### Calculated surface energy relative to the bulk and H2, electron affinity and ionisation energy for films with (110) faces

For this report, 6 films with (110) faces were studied. Their surface energy relative to the bulk and H2, electron affinity and ionisation energy, as calculated with LDA in CP2K, are shown in the table.

| crystal | crystal structure | film | surface energy against bulk and H2 (J/m²) | electron affinity (eV) | ionisation energy (eV) |
|---|---|---|---|---|---|
| SiGe(110) | zinc blende | 3.9 Å, H-capped | 0.0 | 2.62 | 4.833 |
| GeSn(110) | zinc blende | 10.8 Å, H-capped | 0.3 | 3.59 | 4.241 |
| Sn(110) | diamond | 9.2 Å, H-capped | 0.3 | 3.70 | 4.505 |
| Si(110) | diamond | 5.8 Å, H-capped | 0.0 | 3.37 | 4.836 |
| SiGe2Sn(110) | I-42d | 4.2 Å, H-capped | 0.1 | 2.75 | 4.811 |
| Ge(110) | Ia-3 | 9.7 Å, H-capped | 0.1 | 3.85 | 3.919 |

Among these crystals, the electron affinity is largest for Ge(110) (3.85 eV) and smallest for SiGe(110) (2.62 eV). On the whole, the electron affinity tends to be smaller where the ionisation energy is higher. An exception is Sn(110): its ionisation energy is higher than that of GeSn(110) (4.505 eV against 4.241 eV), yet its electron affinity is larger (3.70 eV against 3.59 eV). For the crystals that contain silicon, 3 in total, the mean electron affinity is 2.91 eV. For the rest it is 3.71 eV. The electron affinity of SiGe(110) is 2.62 eV and that of Si(110) is 3.37 eV, a clear difference, even though their ionisation energy is nearly the same (4.833 eV and 4.836 eV).